Calculated values of density and bulk modulus for crystals of space group I4/mmm that contain oxygen

Calculations with SevenNet-0 in SevenNet 0.13.0 gave the density and bulk modulus of 10 crystals of space group I4/mmm that contain oxygen, which are listed in the table.

```
crystal     density (g/cm³)  bulk modulus (GPa)
Hf2N2O                 7.64               132.7
Sr4Hf3O10              6.93               145.0
Sb2SeO2                6.81                77.8
Ba3Sn2O7               6.54               106.1
Ba4CdO5                5.98                54.4
Sr4Bi2O                5.78                34.9
Sr4Sb2O                4.69                40.3
Sr4As2O                4.37                41.5
Ca2PdCl2O2             3.94                65.2
Sr4P2O                 3.80                50.4
```

Of all entries, Sr4Hf3O10 gave the highest bulk modulus (145.0 GPa) and Sr4Bi2O the lowest (34.9 GPa). Crystals with a higher density mostly had a higher bulk modulus as well. Sr4Bi2O and Ca2PdCl2O2 went against this tendency. Sr4Bi2O had the higher density (5.78 g/cm³ against 3.94 g/cm³), yet its bulk modulus (34.9 GPa) was lower than that of Ca2PdCl2O2 (65.2 GPa). The density hardly differed between Sr4Hf3O10 (6.93 g/cm³) and Sb2SeO2 (6.81 g/cm³), while the bulk modulus did: 145.0 GPa against 77.8 GPa.